This table summarizes calculated values of gap between filled and empty levels, maximum shift of a host atom and defect formation energy for 17 selenium vacancies. Each value comes from PBE+D3(BJ), as implemented in the unnamed code.

<table>
<tr><th>crystal</th><th>crystal structure</th><th>defect</th><th>gap between filled and empty levels (eV)</th><th>max. shift of a host atom (Å)</th><th>defect formation energy (eV)</th></tr>
<tr><td>Mo4TeSe7</td><td>P3m1</td><td>Se vacancy (site 3 of 7), cell of 47 atoms</td><td>0.030</td><td>0.05</td><td>3.28</td></tr>
<tr><td>WMo3Se3S5</td><td>Cm</td><td>Se vacancy (site 2 of 3), cell of 23 atoms</td><td>0.186</td><td>0.06</td><td>2.86</td></tr>
<tr><td>WMo3Se8</td><td>P-6m2</td><td>Se vacancy (site 4 of 4), cell of 47 atoms</td><td>0.262</td><td>0.06</td><td>3.17</td></tr>
<tr><td>WMo3Se6S2</td><td>Cm</td><td>Se vacancy (site 5 of 6), cell of 23 atoms</td><td>0.186</td><td>0.06</td><td>3.14</td></tr>
<tr><td>Mo4SeS7</td><td>P3m1</td><td>Se vacancy, cell of 47 atoms</td><td>0.225</td><td>0.06</td><td>2.67</td></tr>
<tr><td>Mo2TeSe3</td><td>P3m1</td><td>Se vacancy (site 3 of 3), −1.5% biaxial strain in the (0001) plane, cell of 23 atoms</td><td>0.187</td><td>0.08</td><td>3.07</td></tr>
<tr><td>Mo4TeSe4S3</td><td>Pm</td><td>Se vacancy (site 1 of 4), cell of 23 atoms</td><td>0.000</td><td>0.10</td><td>2.86</td></tr>
<tr><td>Bi4Te2Se</td><td>R-3m</td><td>Se vacancy, cell of 27 atoms</td><td>0.000</td><td>0.12</td><td>2.17</td></tr>
<tr><td>Ga2In2Se3S</td><td>P3m1</td><td>Se vacancy (site 2 of 3), +1% biaxial strain in the (0001) plane, cell of 31 atoms</td><td>0.151</td><td>0.14</td><td>3.04</td></tr>
<tr><td>Bi2TeSe2</td><td>R-3m</td><td>Se vacancy, cell of 34 atoms</td><td>0.379</td><td>0.15</td><td>1.70</td></tr>
<tr><td>Ga3InSeS3</td><td>P3m1</td><td>Se vacancy, cell of 31 atoms</td><td>0.396</td><td>0.22</td><td>2.63</td></tr>
<tr><td>Sb2Se3</td><td>Pnma</td><td>Se vacancy (2-fold site), cell of 39 atoms</td><td>0.377</td><td>0.22</td><td>1.25</td></tr>
<tr><td>In8Se5S3</td><td>Pm</td><td>Se vacancy (site 1 of 5), cell of 31 atoms</td><td>0.470</td><td>0.30</td><td>2.26</td></tr>
<tr><td>Al6Se5S</td><td>Cm</td><td>Se vacancy (site 1 of 5), cell of 35 atoms</td><td>0.881</td><td>0.36</td><td>3.12</td></tr>
<tr><td>SiSe2</td><td>Ibam</td><td>Se vacancy, cell of 47 atoms</td><td>1.497</td><td>0.36</td><td>1.53</td></tr>
<tr><td>InSe</td><td>R3m</td><td>Se vacancy (site 1 of 2), cell of 27 atoms</td><td>0.603</td><td>0.38</td><td>2.23</td></tr>
<tr><td>BiSbTe2Se</td><td>P1</td><td>Se vacancy (next to 2 Bi and 1 Sb), cell of 29 atoms</td><td>0.328</td><td>0.39</td><td>1.63</td></tr>
</table>

The defect formation energy ranges from 1.25 eV for the Se vacancy in Sb2Se3 to 3.28 eV for the Se vacancy in Mo4TeSe7. Crystals with a higher defect formation energy tend to have a smaller maximum shift of a host atom.

An example of an exception is provided by the Se vacancy in Al6Se5S and the Se vacancy in Bi4Te2Se. The defect formation energy is higher for the Se vacancy in Al6Se5S (3.12 eV) than for the Se vacancy in Bi4Te2Se (2.17 eV), but the maximum shift of a host atom is larger for the Se vacancy in Al6Se5S, at 0.36 Å against 0.12 Å. Likewise, the Se vacancy in InSe has a higher defect formation energy than the Se vacancy in Sb2Se3 (2.23 eV and 1.25 eV, respectively), but the maximum shift of a host atom of the Se vacancy in InSe is larger: 0.38 Å, compared with 0.22 Å for the Se vacancy in Sb2Se3. With defect formation energies of 3.14 eV and 3.12 eV, the Se vacancy in WMo3Se6S2 and the Se vacancy in Al6Se5S are almost alike in this respect, but their maximum shifts of a host atom, 0.06 Å and 0.36 Å, are clearly apart. Averaged over the 7 crystals that contain molybdenum, the defect formation energy is 3.01 eV, while the remaining crystals average 2.16 eV.

All defects are taken to be neutral, with energies given for exchange of atoms with the pure elements.